We calculated the band gaps of 12 crystals of three elements with mBJ, using VASP 6.6.1. The results are given in the table. We took the structures from earlier relaxations with PBEsol. The column for mean atomic mass is derived from the formula alone.

| crystal | structure | band gap (eV) | mean atomic mass (u) |
|---|---|---|---|
| B2AsN | P-4m2 | 0.5 | 27.64 |
| HgCdTe2 | P-4m2 | 0.8 | 142.05 |
| LiBeAs | P4/nmm | 1.6 | 30.29 |
| CaCu2O2 | I4_1/amd | 1.9 | 39.83 |
| Zn4TeS3 | Cm | 2.3 | 60.66 |
| Ca2BeN2 | I4/mmm | 2.4 | 23.44 |
| LiSb3O8 | P2_1/c | 2.7 | 41.68 |
| GaAl3N4 | Pm-3m | 3.3 | 25.84 |
| GaInO3 | R3c | 3.8 | 46.51 |
| ZrHfO4 | Cmmm | 4.7 | 55.62 |
| Rb3TaO8 | I-42m | 5.4 | 47.11 |
| SiCO4 | P2_1 | 8.5 | 17.35 |

The mean atomic mass shows no clear trend with the band gap. The mean band gap is 4.5 eV over the 6 crystals that contain oxygen and 1.8 eV over the remaining ones. The largest band gap in the table is that of SiCO4, 8.5 eV. The smallest is that of B2AsN, 0.5 eV.